The minimum direct gap and ionisation energy of 6 films that contain strontium are given in the table below. None of these values is measured: each was calculated with WC in SIESTA.

```
crystal        crystal structure                     film  minimum direct gap (eV)  ionisation energy (eV)
SrF2(311)               fluorite                   10.4 Å                    5.874                   6.619
Sr2SnO4(110)                Cmce                   10.4 Å                    2.117                   4.867
BaSrTe2(110)                   –  10 Å, Sr at the surface                    2.086                   4.052
SrTe(110)              rock salt                   11.9 Å                    1.550                   3.702
Sr2PbSe3(001)                  –   9 Å, Sr at the surface                    1.291                   4.046
SrCuSb(11-20)           P6_3/mmc                    4.5 Å                    1.281                   3.657
```

The minimum direct gap is largest for SrF2(311), at 5.874 eV, and smallest for SrCuSb(11-20), at 1.281 eV. The data suggest that the ionisation energy tends to increase with the minimum direct gap, even if not every crystal follows this. SrTe(110) goes against this. Its minimum direct gap is larger than that of Sr2PbSe3(001) (1.550 eV against 1.291 eV), yet its ionisation energy is lower (3.702 eV against 4.046 eV).